For 6 films with (10-10) faces, the table gives the band gap, mean nearest-neighbour distance and surface energy. These are calculated values, obtained with PBE+D3 in SIESTA.

\begin{tabular}{lrrrrr}
\hline
crystal & crystal structure & film & band gap (eV) & mean nearest-neighbour distance (Å) & surface energy (J/m²) \\
\hline
InCuO2(10-10) & R-3m & 3.8 Å & 0.000 & 1.8900 & 1.5 \\
ZnO(10-10) & wurtzite & 8.4 Å & 1.237 & 1.9333 & 1.4 \\
Sn3N4(10-10) & P6\_3/m & 7.6 Å & 0.000 & 2.0607 & 1.3 \\
InN(10-10) & wurtzite & 12.3 Å & 0.329 & 2.1452 & 1.4 \\
CuI(10-10) & wurtzite & 3.7 Å & 2.281 & 2.5738 & 0.3 \\
ZnTe(10-10) & wurtzite & 11.3 Å & 1.866 & 2.6323 & 0.4 \\
\hline
\end{tabular}

On the whole, the surface energy is lower where the band gap is larger, although this is a tendency and not a strict rule. ZnO(10-10) and Sn3N4(10-10) go against this. Although ZnO(10-10) has the larger band gap of the two (1.237 eV and 0.000 eV), its surface energy of 1.4 J/m² is higher than the 1.3 J/m² of Sn3N4(10-10).